# Calculated mean nearest-neighbour distance, electron affinity and minimum direct gap of films with (100) faces

For 10 films with (100) faces, the mean nearest-neighbour distance, electron affinity and minimum direct gap were computed with PBEsol, using GPAW. The results are given in the table.

\begin{tabular}{lrrrrr}
\hline
crystal & crystal structure & film & mean nearest-neighbour distance (Å) & electron affinity (eV) & minimum direct gap (eV) \\
\hline
BaIF(100) & P4/nmm & 13.8 Å & 2.905 & 1.4 & 3.76 \\
PbBr2(100) & rutile & 7.0 Å & 2.835 & 3.6 & 3.13 \\
ZrO2(100) & P4\_2/nmc & 9.0 Å & 2.047 & 2.1 & 3.10 \\
Cd2PbS3(100) & Imm2 & 6.3 Å & 2.540 & 3.6 & 1.72 \\
In3SbP2(100) & Imm2 & 8.6 Å & 2.571 & 3.9 & 1.14 \\
In2Te5(100) & I4/m & 12.0 Å & 2.799 & 4.4 & 1.03 \\
GaInSe2(100) & Pmn2\_1 & 7.9 Å & 2.542 & 4.7 & 1.01 \\
Na2CdSnTe4(100) & I-42m & 12.3 Å & 2.926 & 4.7 & 0.81 \\
K3AuGe4(100) & Pmmn & 13.1 Å & 2.787 & 2.5 & 0.59 \\
TeSe5(100) & C2 & 21.0 Å & 2.461 & 5.0 & 0.56 \\
\hline
\end{tabular}

The electron affinity is largest for TeSe5(100) (5.0 eV) and smallest for BaIF(100) (1.4 eV). The minimum direct gap and the electron affinity tend to move in opposite directions here: a larger minimum direct gap usually comes with a smaller electron affinity. The trend does not hold for In3SbP2(100) and K3AuGe4(100). The minimum direct gap is 1.14 eV for In3SbP2(100) and 0.59 eV for K3AuGe4(100), while the electron affinity is 3.9 eV and 2.5 eV respectively, so the electron affinity of In3SbP2(100) is larger. Compare PbBr2(100) and ZrO2(100). Their minimum direct gaps are almost equal, 3.13 eV and 3.10 eV, while the electron affinity is 3.6 eV for PbBr2(100) and 2.1 eV for ZrO2(100).